Using GPAW 26.7.0 at the WC level, the maximum atomic spin moments were computed for 12 crystals of space group Cmmm, and the table below reports them. The structures used here were relaxed beforehand with PBEsol, a separate method from the one used for the properties. The mean atomic mass is not a calculated result. It follows directly from the chemical formula.

\begin{tabular}{lrr}
\hline
crystal & mean atomic mass (u) & max. spin moment of an atom (μB) \\
\hline
Mn4AlGaB4 & 36 & 0.292 \\
Ni5Pd2Pt & 88 & 0.770 \\
AlGaFe4B4 & 36 & 1.199 \\
HfVSe4 & 91 & 1.288 \\
MoTeO4 & 48 & 1.552 \\
FeW & 120 & 1.858 \\
Fe3Ni2Pt & 80 & 2.648 \\
Fe2Ni5Pt & 75 & 2.857 \\
MnNi7 & 58 & 2.908 \\
MnPt7 & 178 & 3.506 \\
MgFeF4 & 26 & 3.562 \\
MnPd7 & 100 & 3.692 \\
\hline
\end{tabular}

Among all entries, MnPd7 shows the largest maximum atomic spin moment and Mn4AlGaB4 the smallest maximum atomic spin moment, with values of 3.692 μB and 0.292 μB respectively. In this table, mean atomic mass and maximum atomic spin moment show no clear relation to each other. The series MnNi7 2.908 μB, MnPd7 3.692 μB, MnPt7 3.506 μB differs in a single element that descends one group, but along it the maximum atomic spin moment does not move consistently in either direction.